Here we look at 11 crystals that contain gallium. Their formation energy and maximum atomic spin moment were calculated with PBE+U in VASP and are given in the table. The mean atomic mass simply follows from each formula and does not come from the calculations.

```
crystal,structure,formation energy (eV/atom),max. spin moment of an atom (μB),mean atomic mass (u)
Gd6Ga4Pt13,Im-3m,-1.04,6.9,163
Gd2GaRu2,Cmce,-0.39,6.9,117
Eu3Ga2P4,C2/c,-0.89,6.7,80
GdGa9Ni2,P6/mmm,-0.25,7.0,75
GdCr6Ga6,Immm,-0.10,6.9,68
V2Ga2Bi2O9,Pbam,-2.16,1.9,54
BaV2Ga2O7,P1,-2.37,1.9,41
Mn2Zn2Ga2O7,P6_3/mmc,-1.96,4.6,38
Zn2GaFeO5,P6_3/mmc,-1.81,4.3,37
Mn2Ga4O9,Pbam,-1.99,3.9,36
CrGaNi2O5,P6_3/mmc,-1.53,3.0,35
```

Averaged over the 6 crystals that contain oxygen, the maximum atomic spin moment is 3.3 μB. For the rest it is 6.9 μB. Crystals with a larger maximum atomic spin moment mostly have a higher formation energy as well. Not every pair fits. Mn2Zn2Ga2O7 has a maximum atomic spin moment of 4.6 μB and CrGaNi2O5 one of 3.0 μB, so the maximum atomic spin moment of Mn2Zn2Ga2O7 is larger, but the formation energy of Mn2Zn2Ga2O7 is lower: -1.96 eV/atom, compared with -1.53 eV/atom for CrGaNi2O5.